A table of calculated work function and density of states near the Fermi level for films that contain aluminium

We calculated the work function and density of states near the Fermi level of 11 films that contain aluminium with LDA, using VASP, and collected the results in the table below. The geometries were taken from an earlier relaxation with PBEsol.

| crystal | crystal structure | film | work function (eV) | DOS within 0.2 eV of the Fermi level (states/eV per atom) |
|---|---|---|---|---|
| Al2CoRu(110) | P4/mmm | 10.3 Å | 5.06 | 0.86 |
| Al2CoAg(110) | P4/mmm | 8.0 Å | 4.95 | 0.49 |
| Al2NiCu(110) | P4/mmm | 10.2 Å | 4.83 | 0.33 |
| AlCoPt(100) | I4mm | 4.1 Å | 4.76 | 1.13 |
| TiAlNiRu(110) | P4mm | 10.7 Å | 4.75 | 0.44 |
| AlAu2Sn(11-20) | P-6m2 | 8.2 Å | 4.61 | 0.34 |
| AlAu(001) | Pnma | 9.4 Å | 4.53 | 0.33 |
| Al2Cu(001) | P2/m | 19.7 Å | 4.48 | 0.34 |
| Al2Co(11-20) | CdI2 type | 4.1 Å | 4.42 | 1.00 |
| HfAlPd(110) | half-Heusler | 6.5 Å | 4.17 | 1.08 |
| LuAl3(10-10) | P6_3/mmc | 10.5 Å | 3.74 | 0.44 |

For the 4 crystals that contain cobalt, the mean density of states near the Fermi level came to 0.87 states/eV per atom. For the remaining crystals it came to 0.47 states/eV per atom. The density of states near the Fermi level and the work function did not follow each other in any evident way.